## Formation energy and band gap of crystals that contain zinc

This table covers 10 crystals that contain zinc. Their formation energy and band gap were calculated in Quantum ESPRESSO 7.5 at the PBE level.

```
crystal            formation energy (eV/atom)  band gap (eV)
ScZn3GaO6 (R3m)                         -1.88            1.2
CaZn5O6 (P-4m2)                         -1.62            1.0
ZnCuRh4O8 (F-43m)                       -0.78            0.0
Zn2AlPt3 (P4/mmm)                       -0.71            0.0
ZnIn2Se4 (I-42m)                        -0.60            0.8
ZnCo4NiS8 (F-43m)                       -0.47            0.0
TiZnSeC (Pmm2)                          -0.19            0.0
ZnSnAs2 (P3m1)                          -0.14            0.0
ZnIn2 (I4/mcm)                           0.03            0.0
Zn2PbN2 (P-3m1)                          0.37            0.0
```

On the whole, entries whose formation energy is higher show a smaller band gap. Compare ZnIn2Se4 and ZnCuRh4O8: ZnIn2Se4 has the higher formation energy, -0.60 eV/atom against -0.78 eV/atom, yet its band gap of 0.8 eV is larger than the 0.0 eV found for ZnCuRh4O8.